# Electron affinity, ionisation energy and minimum direct gap of films that contain silicon

The electron affinity, ionisation energy and minimum direct gap shown for these 13 films that contain silicon come from PBE+D3 calculations run in CP2K. The crystal structures were relaxed with PBE beforehand.

| crystal | crystal structure | film | electron affinity (eV) | ionisation energy (eV) | minimum direct gap (eV) |
|---|---|---|---|---|---|
| SnSiO4(100) | P-42_1m | 9.1 Å | 5.7 | 7.5 | 1.76 |
| SiO2(0001) | P3_121 | 9.2 Å | 4.7 | 8.5 | 3.79 |
| ZnSiAsP(11-20) | R3m | 3.9 Å | 4.4 | 4.9 | 0.63 |
| Si5S2O8(001) | – | 9 Å, S at the surface | 4.2 | 7.1 | 2.86 |
| SiGeO4(001) | P2_1/c | 4.7 Å | 4.2 | 8.2 | 4.01 |
| Si2GeC(110) | Pmc2_1 | 9.0 Å | 4.2 | 4.9 | 0.92 |
| Si5Se2O8(001) | – | 9 Å, Se at the surface | 4.1 | 6.4 | 2.42 |
| SrAl2Si2(10-11) | P-3m1 | 6.5 Å | 4.0 | 4.3 | 0.24 |
| Si3N4(0001) | P6_3/m | 7.3 Å | 4.0 | 5.9 | 1.97 |
| Li4SiGeS6(010) | Cm | 17.7 Å | 3.7 | 6.0 | 2.41 |
| Si2CN4(100) | Aea2 | 8.3 Å | 3.1 | 6.7 | 3.69 |
| SiCO4(010) | Cc | 3.9 Å | 2.2 | 8.2 | 6.05 |
| SiC(10-10) | wurtzite | 5.4 Å, H-capped | 1.5 | 5.1 | 3.59 |

The minimum direct gap ranges from 0.24 eV for SrAl2Si2(10-11) to 6.05 eV for SiCO4(010). Crystals with a larger minimum direct gap tend to have a higher ionisation energy, though not in every case. SiC(10-10) has a larger minimum direct gap than SnSiO4(100) (3.59 eV against 1.76 eV). Its ionisation energy, at 5.1 eV, is nevertheless lower than the 7.5 eV of SnSiO4(100). A mean minimum direct gap of 3.48 eV holds for the 6 crystals that contain oxygen, and one of 1.92 eV for the others.